**Densities of states near the Fermi level for a set of crystals of space group P3m1**

Calculations with HSE12 in the unnamed plane-wave code were performed for 6 crystals of space group P3m1, and the resulting densities of states near the Fermi level are collected in the table below. Relaxation of the crystal structures had been carried out with r2SCAN in advance. The mean atomic mass is determined by the formula alone and does not come from the calculations.

```
crystal    DOS within 0.2 eV of the Fermi level (states/eV per atom)  mean atomic mass (u)
ZrHf2VN4                                                        0.29                    69
ZrHf2TaN4                                                       0.28                    86
ZrHf2WN4                                                        0.16                    86
AlSb3PN3                                                        0.08                    58
AlIn3PN3                                                        0.06                    56
AlGa3PN3                                                        0.02                    39
```

Crystals with a higher mean atomic mass mostly have a higher density of states near the Fermi level as well. ZrHf2WN4 and ZrHf2VN4 run against this tendency. Although ZrHf2WN4 has the higher mean atomic mass (86 u, compared with 69 u for ZrHf2VN4), its density of states near the Fermi level of 0.16 states/eV per atom is lower than the 0.29 states/eV per atom of ZrHf2VN4.